# Crystals of three elements and their effective electron mass and mean nearest-neighbour distance

We calculated the effective electron mass and mean nearest-neighbour distance of 7 crystals of three elements with PBEsol+D3(BJ), using SIESTA 5.4.2, and collected the results in the table. The mean atomic mass is not a calculated result. It follows directly from the formula.

```
crystal   structure  electron mass (mₑ)  mean atomic mass (u)  mean nearest-neighbour distance (Å)
Na5Li3O4      P-43m                 0.4                    17                                2.225
Na4SnO3          Cc                 1.5                    32                                2.169
Mg5SeS4       I-4m2                 0.2                    33                                2.456
CdCO3          R-3c                 0.6                    34                                1.496
Al5As2P3        R3m                 0.3                    38                                2.377
LiInO2     I4_1/amd                 0.3                    38                                2.178
Ca4Bi2O      I4/mmm                 0.2                    85                                2.638
```

There is a clear tendency in the table. Crystals whose mean nearest-neighbour distance is larger usually have an effective electron mass that is smaller. One pair that goes against it is Na5Li3O4 (mean nearest-neighbour distance 2.225 Å, effective electron mass 0.4 mₑ) and LiInO2 (mean nearest-neighbour distance 2.178 Å, effective electron mass 0.3 mₑ). Na5Li3O4 has the larger mean nearest-neighbour distance, yet its effective electron mass is larger.

Compare Na4SnO3 and LiInO2: the mean nearest-neighbour distance is almost equal (2.169 Å against 2.178 Å), while the effective electron mass is 1.5 mₑ against 0.3 mₑ. Ca4Bi2O has the largest mean nearest-neighbour distance, 2.638 Å, and CdCO3 the smallest, 1.496 Å.